## Data for films that contain tin: ionisation energy and electron affinity

Calculations with RPBE in GPAW were performed for 7 films that contain tin, and the resulting ionisation energy and electron affinity are collected in the table below. All calculations were performed on structures previously relaxed with PBEsol.

```
crystal            crystal structure             film  ionisation energy (eV)  electron affinity (eV)
GeSnO4(100)                     Cmmm           12.9 Å                    7.70                   6.973
Sn2PbTe2Se(11-20)               P3m1            4.4 Å                    4.49                   3.444
SnGeSiC(11-20)                  P3m1            7.4 Å                    4.46                   4.140
Si2Sn(100)                  I4_1/amd  8.2 Å, H-capped                    4.27                   3.454
SnO2(10-10)                   P3_121           10.6 Å                    7.30                   5.986
Sn2SeS(100)                   Pmn2_1            8.2 Å                    4.96                   3.933
Si3Sn(010)                      Fmm2  4.8 Å, H-capped                    4.86                   3.606
```

A higher ionisation energy tends to go with a larger electron affinity in this table. An exception is found in Si3Sn(010) and SnGeSiC(11-20): Si3Sn(010) has the higher ionisation energy of the two (4.86 eV against 4.46 eV), yet its electron affinity is smaller than that of SnGeSiC(11-20) (3.606 eV against 4.140 eV). The ionisation energy ranges from 4.27 eV for Si2Sn(100) to 7.70 eV for GeSnO4(100). For the 3 crystals that contain silicon, the mean ionisation energy is 4.53 eV. For the remaining crystals it is 6.11 eV.